Below are calculated values for 13 crystals that contain germanium. The table gives the band gaps, computed with HSEsol in VASP. Before these calculations, the structures had been relaxed with rVV10. The mean atomic mass comes from the formula, not from the calculations. Whether every crystal in this list can be made is not shown by these calculations. Some are known only on paper.

<table>
<tr><th>crystal</th><th>mean atomic mass (u)</th><th>band gap (eV)</th></tr>
<tr><td>Ge3SnO4 (I4mm)</td><td>50.07</td><td>1.66</td></tr>
<tr><td>GeBi2Te4 (R-3m)</td><td>143.00</td><td>0.85</td></tr>
<tr><td>GeSn3O4 (I4mm)</td><td>61.59</td><td>1.14</td></tr>
<tr><td>Ge2As2Te5 (P-3m1)</td><td>103.68</td><td>0.57</td></tr>
<tr><td>ScGeSnSbTe5 (P3m1)</td><td>110.67</td><td>0.76</td></tr>
<tr><td>GeBi2Te2S2 (R3m)</td><td>115.70</td><td>1.19</td></tr>
<tr><td>GeSnF4 (P2_1)</td><td>44.56</td><td>4.71</td></tr>
<tr><td>ScGe2SbTe5 (P3m1)</td><td>105.55</td><td>0.68</td></tr>
<tr><td>PtGeSe2S2 (P2/m)</td><td>81.63</td><td>0.77</td></tr>
<tr><td>GeO (P4/nmm)</td><td>44.31</td><td>1.87</td></tr>
<tr><td>GeBi2Sb2S7 (P3m1)</td><td>79.88</td><td>0.92</td></tr>
<tr><td>GeSnO2 (P4mm)</td><td>55.83</td><td>1.51</td></tr>
<tr><td>Sc2Ge2Te5 (P-3m1)</td><td>97.02</td><td>1.10</td></tr>
</table>

The largest band gap belongs to GeSnF4, at 4.71 eV. The smallest belongs to Ge2As2Te5, at 0.57 eV. In general, a higher mean atomic mass goes with a smaller band gap. Compare GeBi2Te2S2 with PtGeSe2S2. The mean atomic mass is 115.70 u for GeBi2Te2S2 and 81.63 u for PtGeSe2S2. The band gap is 1.19 eV for GeBi2Te2S2 and 0.77 eV for PtGeSe2S2, so it is larger for the crystal with the higher mean atomic mass. With almost equal mean atomic masses (44.56 u and 44.31 u), GeSnF4 and GeO still differ clearly in band gap: 4.71 eV against 1.87 eV. Of the crystals in the table, 5 contain tin. They average 1.96 eV in band gap. The remaining crystals average 0.99 eV.